**Crystals of the ReO3 type: calculated mean nearest-neighbour distance, elastic constant C44 and shear modulus**

The mean nearest-neighbour distance, elastic constant C44 and shear modulus shown below for 9 crystals of the ReO3 type were calculated with r2SCAN, with every run done in VASP 6.6.1.

| crystal | mean nearest-neighbour distance (Å) | C44 (GPa) | shear modulus (GPa) |
|---|---|---|---|
| MoO3 | 1.894 | 68 | 122.37 |
| WS3 | 2.329 | 26 | 45.07 |
| WSe3 | 2.453 | 19 | 33.26 |
| BiF3 | 2.260 | 6 | 24.86 |
| YBr3 | 2.781 | 7 | 15.34 |
| WO3 | 1.899 | 73 | 136.56 |
| ReO3 | 1.883 | 72 | 131.79 |
| YF3 | 2.175 | 10 | 30.07 |
| ScF3 | 2.021 | 18 | 43.44 |

- Of all the crystals in the table, YBr3 has the largest mean nearest-neighbour distance (2.781 Å) and ReO3 has the smallest mean nearest-neighbour distance (1.883 Å).
- On the whole, the higher the shear modulus, the smaller the mean nearest-neighbour distance.
- The rule does not hold for every pair. Although WS3 has the higher shear modulus (45.07 GPa, compared with 30.07 GPa for YF3), its mean nearest-neighbour distance of 2.329 Å is larger than the 2.175 Å of YF3.
- The tendency fails for WSe3 and BiF3 as well. Although WSe3 is the one with the higher shear modulus, at 33.26 GPa versus 24.86 GPa, its mean nearest-neighbour distance of 2.453 Å is larger than the 2.260 Å of BiF3.
- The mean nearest-neighbour distance climbs without a break along WO3 1.899 Å, WS3 2.329 Å, WSe3 2.453 Å, where one element is replaced by the one below it in the periodic table.